## Calculated band gap and volume per atom of crystals of space group P-4m2 that contain sulfur

The table lists the band gap and volume per atom of 8 crystals of space group P-4m2 that contain sulfur, calculated with PBE in VASP 6.6.1.

| crystal | band gap (eV) | volume per atom (Å³) |
|---|---|---|
| Hg2TeS | 0.00 | 31.8 |
| Ti3SnS8 | 0.00 | 19.5 |
| Cd2TeS | 0.45 | 30.9 |
| Zn2TeS | 0.89 | 24.6 |
| ZrHfS4 | 0.83 | 20.6 |
| HfSnS4 | 0.00 | 21.9 |
| Zr2HfGeS8 | 0.00 | 20.7 |
| Ba3Sr3Ge2S2 | 0.00 | 38.9 |

Sorting by band gap does not bring the values of volume per atom into any recognizable order. Averaged over the 3 crystals that contain hafnium, the volume per atom is 21.1 Å³. The average over the others is 29.1 Å³. Ba3Sr3Ge2S2 has the largest volume per atom in the table, 38.9 Å³. The smallest is that of Ti3SnS8, 19.5 Å³.

The band gaps obtained with PBE are as a rule smaller than measured band gaps.